Results for crystals that contain magnesium: effective electron mass, effective hole mass, mean nearest-neighbour distance and lattice thermal conductivity at 300 K

The table lists the effective electron mass, effective hole mass, mean nearest-neighbour distance and lattice thermal conductivity at 300 K of 14 crystals that contain magnesium, calculated with r2SCAN in the unnamed code.

| crystal | electron mass (mₑ) | hole mass (mₑ) | mean nearest-neighbour distance (Å) | lattice thermal conductivity at 300 K (W/(m K)) |
|---|---|---|---|---|
| MgSiO3 (R3c) | 0.4 | 1.8 | 1.80 | 20.3 |
| Mg2AsN3 (Cmc2_1) | 0.3 | 1.3 | 1.87 | 42.1 |
| MgZnCd2O4 (Amm2) | 0.2 | 0.5 | 2.03 | 15.7 |
| MgO (rock salt) | 0.4 | 0.9 | 2.10 | 58.8 |
| MgZn5S6 (Pmm2) | 0.2 | 0.5 | 2.34 | 19.2 |
| MgZn4S5 (I-4m2) | 0.2 | 0.5 | 2.35 | 17.5 |
| Mg2AlAgSe4 (I-42m) | 0.2 | 1.6 | 2.47 | 2.7 |
| MgZnSe2 (Pmc2_1) | 0.2 | 0.5 | 2.48 | 12.6 |
| MgHg2S3 (Imm2) | 0.1 | 0.3 | 2.49 | 1.3 |
| Mg2Cd2TeS3 (R3m) | 0.2 | 0.3 | 2.52 | 4.7 |
| MgZn5Te6 (Pmm2) | 0.1 | 0.3 | 2.66 | 13.2 |
| MgCd3Te2Se2 (P3m1) | 0.1 | 0.3 | 2.71 | 4.8 |
| Mg2ZnCd2Te5 (R3m) | 0.1 | 0.3 | 2.76 | 4.8 |
| MgHgTe2 (P3m1) | 0.1 | 0.2 | 2.82 | 2.1 |

The lattice thermal conductivity at 300 K ranges from 1.3 W/(m K) for MgHg2S3 to 58.8 W/(m K) for MgO. Crystals with a larger mean nearest-neighbour distance tend to have a lower lattice thermal conductivity at 300 K, though not without exception. The tendency does not hold for MgZn5Te6 and Mg2AlAgSe4. Although MgZn5Te6 has a larger mean nearest-neighbour distance (2.66 Å against 2.47 Å), its lattice thermal conductivity at 300 K is higher (13.2 W/(m K) against 2.7 W/(m K)). The 3 crystals that contain oxygen have a mean lattice thermal conductivity at 300 K of 31.6 W/(m K), against 11.4 W/(m K) for the others.